For 9 films with (111) faces, mean nearest-neighbour distance, density of states near the Fermi level, surface energy and work function were calculated with PBEsol, using GPAW. The results are tabulated below.

```
crystal     crystal structure    film  mean nearest-neighbour distance (Å)  DOS within 0.2 eV of the Fermi level (states/eV per atom)  surface energy (J/m²)  work function (eV)
Fe(111)                   bcc  10.5 Å                                 2.37                                                       1.18                   3.21                 4.1
TaCo3(111)         Cu3Au type   6.2 Å                                 2.49                                                       1.77                   3.13                 5.1
W(111)                  Pm-3n   6.9 Å                                 2.59                                                       1.01                   3.87                 4.5
Nb(111)                   bcc   7.6 Å                                 2.67                                                       1.08                   2.67                 3.8
Al3Rh(111)         Cu3Au type   4.4 Å                                 2.68                                                       0.36                   1.02                 4.7
Ir(111)                   fcc  19.9 Å                                 2.69                                                       1.05                   2.78                 5.6
Li3As(111)         Cu3Au type   9.1 Å                                 2.69                                                       0.40                   0.53                 3.8
Ta3Cu(111)         Cu3Au type   7.0 Å                                 2.78                                                       1.04                   2.52                 4.7
Au(111)                   fcc  14.2 Å                                 2.90                                                       0.30                   0.99                 5.3
```

W(111) has the highest surface energy, 3.87 J/m². Li3As(111) has the lowest, 0.53 J/m². As a rule, the surface energy is lower in crystals whose mean nearest-neighbour distance is larger. Ir(111) and Al3Rh(111) break the pattern. Mean nearest-neighbour distance: 2.69 Å for Ir(111), 2.68 Å for Al3Rh(111). Surface energy: 2.78 J/m² for Ir(111), 1.02 J/m² for Al3Rh(111), so the surface energy of Ir(111) is higher. Nb(111) (2.67 Å) and Li3As(111) (2.69 Å) are close in mean nearest-neighbour distance, yet their surface energy is 2.67 J/m² and 0.53 J/m².